Calculated values of the effective hole mass, band gap and mean nearest-neighbour distance are presented for 7 crystals that contain oxygen. The calculations were carried out with VASP at the SCAN level.

\begin{tabular}{lrrrr}
\hline
crystal & structure & hole mass (mₑ) & band gap (eV) & mean nearest-neighbour distance (Å) \\
\hline
Ba3SnO4 & Amm2 & 0.7 & 1.982 & 2.4258 \\
LaLuO3 & R-3c & 0.9 & 4.477 & 2.2198 \\
SrAl2SnO6 & I-42m & 1.2 & 1.388 & 1.9772 \\
LuSbO4 & P2\_12\_12 & 1.7 & 2.256 & 1.9998 \\
TaSbO5 & Amm2 & 1.8 & 1.884 & 1.9176 \\
BaTiAl2O6 & P4/mmm & 1.9 & 0.565 & 1.9778 \\
SrWO4 & I4\_1/a & 2.5 & 4.879 & 1.9205 \\
\hline
\end{tabular}

The largest mean nearest-neighbour distance in the table belongs to Ba3SnO4 (2.4258 Å), and the smallest to TaSbO5 (1.9176 Å). In broad terms, the effective hole mass tends to be smaller where the mean nearest-neighbour distance is larger. One exception is LuSbO4 relative to SrAl2SnO6. The mean nearest-neighbour distance is 1.9998 Å for LuSbO4 and 1.9772 Å for SrAl2SnO6, but the effective hole mass of LuSbO4, 1.7 mₑ, is larger than the 1.2 mₑ of SrAl2SnO6.